Below are the distance to the site's neighbours and maximum atomic spin moment of 9 vanadium-doped crystals that contain sulfur. All values come from rev-vdW-DF2 calculations run in VASP 6.6.1.

```
crystal    crystal structure                     defect  mean distance to neighbours (Å)  max. spin moment of an atom (μB)
MnPS3                   C2/m  V-doped, cell of 30 atoms                           2.4980                               4.2
TaWS4                  P-6m2  V-doped, cell of 24 atoms                           2.3866                               0.5
NbSnS4                  P3m1  V-doped, cell of 24 atoms                           2.4608                               1.6
ZrTiSeS3                P3m1  V-doped, cell of 24 atoms                           2.4078                               0.8
SnS2               CdI2 type  V-doped, cell of 27 atoms                           2.4234                               1.0
ZrPtSe2S2               P3m1  V-doped, cell of 24 atoms                           2.5043                               1.3
TiPtSe2S2              P-3m1  V-doped, cell of 24 atoms                           2.4497                               1.5
TiMoS4                 P-6m2  V-doped, cell of 24 atoms                           2.3611                               0.7
HfTiS4                  P3m1  V-doped, cell of 24 atoms                           2.4139                               0.9
```

V-doped MnPS3 shows the largest maximum atomic spin moment in the table (4.2 μB). The smallest maximum atomic spin moment belongs to V-doped TaWS4 (0.5 μB). Crystals with a larger maximum atomic spin moment tend to have a larger distance to the site's neighbours as well, though not without exception. One exception is V-doped NbSnS4 compared with V-doped ZrPtSe2S2. Its maximum atomic spin moment of 1.6 μB exceeds the 1.3 μB of V-doped ZrPtSe2S2, while its distance to the site's neighbours of 2.4608 Å is smaller than the 2.5043 Å of V-doped ZrPtSe2S2.